The following table gives calculated values for 10 crystals that contain cobalt. The net spin moment per atom and density were computed with PBEsol, and all runs were performed with GPAW.

```
crystal,structure,net moment per atom (μB),density (g/cm³)
Fe3CoNiPd,P4mm,1.815,9.192
FeCo2Ni4Pt,P-4m2,1.115,11.183
CoNiPd2,Cm,0.804,10.808
CoRu,P4/nmm,0.612,11.138
AlCoNiRh,I-4m2,0.526,8.563
Co2Cu3Ag,Pm,0.509,9.577
CoRu2Mo,P-6m2,0.334,11.238
CoCuAu4Sn2,I4mm,0.170,14.007
LaCoCuSi2,I-4m2,0.128,6.508
Al6Co2NiCuPt2,Pmm2,0.097,8.607
```

Among all entries, the density is highest for CoCuAu4Sn2, with 14.007 g/cm³, and lowest for LaCoCuSi2, with 6.508 g/cm³. For these crystals, net spin moment per atom and density appear to vary independently of each other.